**Point defects in crystals that contain molybdenum: distance to the site's neighbours and change in volume per atom**

This table holds distance to the site's neighbours and change in volume per atom for 11 point defects in crystals that contain molybdenum, each obtained from PBE calculations run in GPAW 26.7.0.

```
crystal     crystal structure                      defect  mean distance to neighbours (Å)  change in volume (%)
MoH                  P4_2/mmc                       25% F                           2.1719                 12.67
Al5CuMo2               P4/mmm                      20% Hg                           2.8729                  5.53
Ti2Mo2SiC3           P6_3/mmc                      25% Hf                           2.2831                  2.42
W2MoSi4Ge2                 C2  As-doped, cell of 27 atoms                           2.7200                  1.24
Mo                        bcc                    6.25% Ta                           2.7584                  0.83
W2MoSi6                  C222                    12.5% Nb                           2.6495                  0.58
WMoAsP3                    Cm                    16.7% Se                           2.5920                  0.33
SrMoO4                 I4_1/a   W-doped, cell of 24 atoms                           1.7949                  0.15
AlMo3                   Pm-3n  Ge-doped, cell of 32 atoms                           2.7763                 -0.05
Cr2MoSi6                 C222   V-doped, cell of 36 atoms                           2.5400                 -0.61
MoP2                 P6_3/mmc   V-doped, cell of 24 atoms                           2.3745                 -0.94
```

Of all entries, Al5CuMo2 with 20% Hg reaches the largest distance to the site's neighbours (2.8729 Å), while W-doped SrMoO4 has the smallest (1.7949 Å). No clear relation between distance to the site's neighbours and change in volume per atom appears in this table.